**Values of formation energy, density and volume per atom for crystals that contain nickel**

Listed below are 12 crystals that contain nickel with their formation energy, density and volume per atom. All values were computed with PBEsol using Quantum ESPRESSO 7.5.

```
crystal     structure  formation energy (eV/atom)  density (g/cm³)  volume per atom (Å³)
Ni2SiO4        spinel                     -1.5449            5.384                  9.23
CoNi2Mo          Pmmm                      0.0526            9.843                 11.48
Ni7Si2Ge2        P3m1                     -0.3935            7.958                 11.61
V3Ni            Pm-3n                     -0.1723            7.181                 12.23
MnFeNiPt         Cmmm                     -0.0034           12.179                 12.43
NiRu2          P4/nmm                      0.1200           11.607                 12.44
TiNi2MoSi2     Pmc2_1                     -0.7441            6.990                 12.57
Al2NiRh       Heusler                     -0.8202            7.119                 12.57
Ni3PtSi4           Pm                     -0.6046            7.966                 12.60
NiRuSi2        Pmn2_1                     -0.6486            7.106                 12.61
NiIr4Si10        I4/m                     -0.5455            8.312                 14.76
Nb8Ni2SiSn       P422                     -0.1979            8.467                 16.47
```

A higher density mostly goes with a higher formation energy in these crystals. An exception is NiIr4Si10: its density is higher than that of V3Ni (8.312 g/cm³ against 7.181 g/cm³), yet its formation energy is lower (-0.5455 eV/atom against -0.1723 eV/atom). Of the crystals listed, MnFeNiPt has the highest density (12.179 g/cm³) and Ni2SiO4 the lowest (5.384 g/cm³). For the 7 members that contain silicon, the mean density is 7.455 g/cm³. For all other members it is 9.586 g/cm³.